In this table, 6 crystals of space group R3 that contain bromine appear with their elastic constant C11, lattice parameter a, elastic constant C33 and shear modulus. None of the numbers were measured. All were calculated with PBE+D3(BJ) in VASP.

```
crystal  C11 (GPa)   a (Å)  C33 (GPa)  shear modulus (GPa)
HfCdBr6      28.26  6.7733      20.48                    7
CdGeBr6      33.96  6.6850      19.77                    7
SnPbBr6      21.54  7.2111      17.08                    5
ZnSnBr6      39.38  6.5871      20.91                    8
CdSnBr6      30.82  6.7999      18.97                    7
BiSbBr6      23.54  7.0704      16.38                    6
```

Crystals with a higher elastic constant C11 mostly have a smaller lattice parameter a, though not every pair follows this. Against this tendency, CdSnBr6 has a higher elastic constant C11 than HfCdBr6 (30.82 GPa against 28.26 GPa) but a larger lattice parameter a (6.7999 Å against 6.7733 Å).

A mean lattice parameter a of 6.7527 Å is found for the 3 crystals that contain cadmium, and one of 6.9562 Å for all others. The largest lattice parameter a in the table belongs to SnPbBr6, at 7.2111 Å, and the smallest to ZnSnBr6, at 6.5871 Å.